The table lists volume per atom, density and formation energy for 11 crystals that contain arsenic, all computed with PBEsol in VASP.

```
crystal       structure  volume per atom (Å³)  density (g/cm³)  formation energy (eV/atom)
Li4AsCl            R-3m                  18.8             2.03                       −0.96
AlAsO4           P3_121                  13.9             3.30                       −2.03
CuAsF4             Cmmm                  13.3             4.47                       −1.53
GaIn4As3P2         Imm2                  25.9             5.24                       −0.22
AlGaIn2Sb3As         Cm                  30.1             5.29                       −0.12
In3As2P          Cmc2_1                  27.3             5.33                       −0.19
Ga5Sb3As2           R3m                  26.2             5.47                       −0.17
GaIn4Sb2As3         R3m                  29.6             5.60                       −0.14
AlIn6As2P5         I4mm                  20.7             5.85                       −0.06
Nb2As3P              Cm                  17.1             7.14                       −0.64
Hf3AsPS3            P-6                  19.2             7.99                       −1.18
```

The formation energy and the volume per atom tend to move together: higher formation energy, larger volume per atom. AlIn6As2P5 breaks the pattern relative to In3As2P, with a higher formation energy (−0.06 eV/atom vs −0.19 eV/atom) but a smaller volume per atom (20.7 Å³ vs 27.3 Å³). A further case is Nb2As3P, whose formation energy of −0.64 eV/atom is higher than the −1.18 eV/atom of Hf3AsPS3, even though its volume per atom of 17.1 Å³ is smaller than the 19.2 Å³ of Hf3AsPS3.